## Computed values for crystals of space group R-3m that contain tellurium: elastic constant C12, elastic constant C33, elastic constant C11 and minimum optical phonon frequency

Using UPET 0.3.1 with PET-MAD-S 1.6, the elastic constant C12, elastic constant C33, elastic constant C11 and minimum optical phonon frequency were calculated for 6 crystals of space group R-3m that contain tellurium, and the results are gathered in the table.

| crystal | C12 (GPa) | C33 (GPa) | C11 (GPa) | min. optical phonon at Γ (cm⁻¹) |
|---|---|---|---|---|
| Zn5TeS4 | 197 | 153.1 | 14 | 13.8 |
| AlAuTe2 | 55 | 95.7 | 103 | 35.1 |
| SrHgTe2 | 52 | 59.8 | 43 | 48.7 |
| AlCuTe2 | 43 | 101.8 | 103 | 52.8 |
| AlAgTe2 | 38 | 85.0 | 101 | 60.0 |
| In2TeS | 37 | 74.3 | 74 | 60.8 |

The highest minimum optical phonon frequency in the table belongs to In2TeS (60.8 cm⁻¹), and the lowest to Zn5TeS4 (13.8 cm⁻¹). The ranking by minimum optical phonon frequency is the exact reverse of the ranking by elastic constant C12. When a single element is replaced by the next heavier member of its group, the minimum optical phonon frequency does not change in one direction (AlCuTe2 52.8 cm⁻¹, AlAgTe2 60.0 cm⁻¹, AlAuTe2 35.1 cm⁻¹).